### A computational survey of band gap and effective hole mass in crystals of space group I-4m2 that contain germanium

Calculated values of the band gap and effective hole mass are presented for 9 crystals of space group I-4m2 that contain germanium. The calculations were carried out with Quantum ESPRESSO at the PBE level. As is typical of PBE, the calculated band gaps are expected to lie below experimental values. Whether all of these crystals can actually be prepared is not addressed by calculations of this type, and several exist only in theory.

```
crystal      band gap (eV)  hole mass (mₑ)
ZrGeO4                2.84            5.38
Zr2SiGeO8             4.59            2.82
ZrHfGe2O8             4.13            2.42
HfTiSiGeO8            2.70            2.27
La3Ge2N3O4            0.34            1.12
Ti3NiPt2Ge3           0.68            0.73
Si4GeC5               1.41            0.47
Si3GePb4C8            0.84            0.23
SiGe3Pb4C8            0.48            0.14
```

The largest band gap in the table belongs to Zr2SiGeO8 (4.59 eV), and the smallest to La3Ge2N3O4 (0.34 eV). In broad terms, the effective hole mass tends to be larger where the band gap is larger. One exception is Si3GePb4C8 relative to La3Ge2N3O4. The band gap is 0.84 eV for Si3GePb4C8 and 0.34 eV for La3Ge2N3O4, but the effective hole mass of Si3GePb4C8, 0.23 mₑ, is smaller than the 1.12 mₑ of La3Ge2N3O4. Among the 3 crystals that contain zirconium, the mean band gap is 3.85 eV. The remaining crystals have a mean of 1.07 eV.